# Computed maximum atomic spin moment and density of states near the Fermi level for point defects in crystals that contain vanadium

For 16 point defects in crystals that contain vanadium we calculated the maximum atomic spin moment and density of states near the Fermi level with r2SCAN, using VASP. The results are collected in the table below. The structures used here were first relaxed with PBEsol. The tabulated values were then calculated on those fixed structures.

```
crystal   crystal structure                                     defect  max. spin moment of an atom (μB)  DOS within 0.4 eV of the Fermi level (states/eV per atom)
VPt3             Cu3Au type                 Ti-doped, cell of 32 atoms                             1.724                                                       0.80
Ti3VSi4                Pmmm                                   16.7% Mn                             2.905                                                       0.60
Ca3VAs2C              P-6m2                 Ta-doped, cell of 28 atoms                             2.122                                                       0.53
VFeRu2              Heusler                                     25% Ta                             3.330                                                       0.50
V2CO2                     –          Sc-doped, sheet, cell of 20 atoms                             0.851                                                       0.44
VO2                P4_2/mnm                 Ta-doped, cell of 24 atoms                             1.308                                                       0.38
ScV4N5               P4/mmm  N vacancy (4-fold site), cell of 29 atoms                             0.341                                                       0.38
VSiC2                   R3m                 Fe-doped, cell of 28 atoms                             2.798                                                       0.37
VClO                      –                              25% Se, sheet                             1.792                                                       0.36
VAl3                 I4/mmm                                     20% Cr                             2.010                                                       0.30
TiVO4                  Cmmm           H interstitial, cell of 25 atoms                             1.194                                                       0.29
NbV3O8                 Pmm2                                    12.5% N                             0.892                                                       0.28
Mg2VO4               spinel                 Ag-doped, cell of 28 atoms                             0.918                                                       0.25
VCr2O4               spinel                V vacancy, cell of 27 atoms                             3.020                                                       0.16
VO                rock salt                 Mo-doped, cell of 32 atoms                             2.433                                                       0.12
HfTiV2O8               Immm                                    12.5% N                             0.929                                                       0.10
```

- The density of states near the Fermi level spans a range from 0.10 states/eV per atom for HfTiV2O8 with 12.5% N up to 0.80 states/eV per atom for Ti-doped VPt3.
- Knowing the maximum atomic spin moment of a crystal in this set does not tell you much about its density of states near the Fermi level.
- The 9 crystals that contain oxygen have a mean density of states near the Fermi level of 0.26 states/eV per atom. The others average 0.50 states/eV per atom.